### Band gap and ionisation energy across films with (11-20) faces

This entry covers 14 films with (11-20) faces. Their band gap and ionisation energy come from PBEsol calculations run in VASP 6.6.1. Before these calculations, all structures had been relaxed with r2SCAN.

| crystal | crystal structure | film | band gap (eV) | ionisation energy (eV) |
|---|---|---|---|---|
| LiTaO3(11-20) | R3c | 7.8 Å | 3.123 | 7.05 |
| InGaZnO4(11-20) | R3m | 8.2 Å | 1.369 | 6.03 |
| MgCdSe2(11-20) | R3m | 10.8 Å | 1.801 | 5.92 |
| CsGeCl3(11-20) | R3m | 3.9 Å | 3.405 | 5.70 |
| MgO(11-20) | wurtzite | 5.0 Å | 2.767 | 5.35 |
| AlBPN(11-20) | P3m1 | 7.9 Å | 1.695 | 5.22 |
| B2PN(11-20) | R3m | 7.2 Å | 0.170 | 5.06 |
| Si2GeSn(11-20) | P3m1 | 6.2 Å, H-capped | 1.723 | 5.04 |
| Ge2SnTe2Se(11-20) | P3m1 | 6.3 Å | 0.683 | 5.00 |
| AlGa2In2Sb5(11-20) | R3m | 4.5 Å | 1.109 | 4.94 |
| CdSiSbN(11-20) | P3m1 | 7.8 Å | 0.990 | 4.86 |
| ScInN2(11-20) | P3m1 | 5.3 Å | 0.863 | 4.43 |
| BaCd2P2(11-20) | P-3m1 | 6.7 Å | 0.502 | 3.86 |
| Rb2PtC2(11-20) | P-3m1 | 11.0 Å | 0.810 | 2.06 |

A higher ionisation energy tends to come with a larger band gap in this table. B2PN(11-20) does not fit this tendency. Its ionisation energy is higher than that of CdSiSbN(11-20) (5.06 eV against 4.86 eV), yet its band gap is smaller (0.170 eV against 0.990 eV). The largest band gap belongs to CsGeCl3(11-20), and the smallest to B2PN(11-20). For the 3 crystals that contain oxygen, the mean band gap is 2.420 eV, while the other crystals average 1.250 eV. With an ionisation energy of 5.06 eV, B2PN(11-20) is very close to Si2GeSn(11-20) at 5.04 eV. In band gap, however, the two are well apart, at 0.170 eV and 1.723 eV.